# Films with (010) faces: ionisation energy, surface energy, electron affinity and minimum direct gap

The table lists the ionisation energy, surface energy, electron affinity and minimum direct gap of 8 films with (010) faces, calculated with PBE in GPAW 26.7.0.

| crystal | crystal structure | film | ionisation energy (eV) | surface energy (J/m²) | electron affinity (eV) | minimum direct gap (eV) |
|---|---|---|---|---|---|---|
| GeSnO4(010) | P2_12_12 | 5.1 Å | 7.4 | 1.1 | 6.5 | 0.859 |
| Au2O3(010) | Fdd2 | 9.7 Å | 6.5 | 1.1 | 6.3 | 0.259 |
| Al5GaSb6(010) | Cm | 13.2 Å | 4.8 | 0.6 | 4.0 | 1.160 |
| Sb2As2Te3S3(010) | C2/m | 4.0 Å | 5.3 | 0.0 | 3.8 | 1.512 |
| ZrTiO4(010) | P2_12_12 | 5.1 Å | 6.7 | 0.9 | 3.8 | 2.918 |
| Ag2S(010) | Cmcm | 3.7 Å | 5.8 | 0.1 | 3.6 | 2.251 |
| Y2ScInN4(010) | Cm | 6.8 Å | 3.8 | 1.9 | 3.1 | 0.716 |
| TaNO(010) | P2_1/c | 5.1 Å | 3.3 | 2.9 | 2.6 | 0.696 |

For most pairs of crystals in the table, the one with the larger minimum direct gap has the lower surface energy. Compared with Sb2As2Te3S3(010), ZrTiO4(010) has a larger minimum direct gap (2.918 eV against 1.512 eV) and nevertheless a higher surface energy (0.9 J/m² against 0.0 J/m²). The minimum direct gap ranges from 0.259 eV for Au2O3(010) to 2.918 eV for ZrTiO4(010).